# Calculated distance to the site's neighbours and change in volume per atom of point defects in crystals that contain oxygen

Below you will find 8 point defects in crystals that contain oxygen, each with its distance to the site's neighbours and change in volume per atom. These numbers were calculated, not measured: the method is PET-OMat-S, and the program is UPET 0.3.1.

| crystal | crystal structure | defect | mean distance to neighbours (Å) | change in volume (%) |
|---|---|---|---|---|
| La2O3 | P-3m1 | 16.7% F, −1% biaxial strain in the (0001) plane | 2.8286 | 2.47 |
| BiFeO3 | R3c | Na-doped, cell of 40 atoms | 2.3228 | 2.01 |
| Ba2TaSnO6 | P4/mmm | 8.33% H | 2.2495 | 5.75 |
| K2Sn2O3 | R-3m | Bi-doped, cell of 28 atoms | 2.0981 | 1.46 |
| YTaO4 | P2/c | Nb-doped, cell of 24 atoms | 2.0540 | -0.07 |
| Ta3NbN4O4 | Cm | Ti-doped, cell of 48 atoms | 2.0481 | -0.54 |
| ZnO | P6_3mc | 25% Cu | 1.9918 | -1.37 |
| V3WO8 | Pmm2 | 6.25% N | 1.9128 | -1.21 |

Crystals with a larger distance to the site's neighbours mostly have a larger change in volume per atom as well. La2O3 with 16.7% F and Ba2TaSnO6 with 8.33% H go against this. With 2.8286 Å, La2O3 with 16.7% F has the larger distance to the site's neighbours (for Ba2TaSnO6 with 8.33% H it is 2.2495 Å), but the change in volume per atom of La2O3 with 16.7% F, 2.47 %, is smaller than that of Ba2TaSnO6 with 8.33% H, 5.75 %. Of all the crystals in the table, La2O3 with 16.7% F has the largest distance to the site's neighbours, 2.8286 Å, and V3WO8 with 6.25% N has the smallest, 1.9128 Å.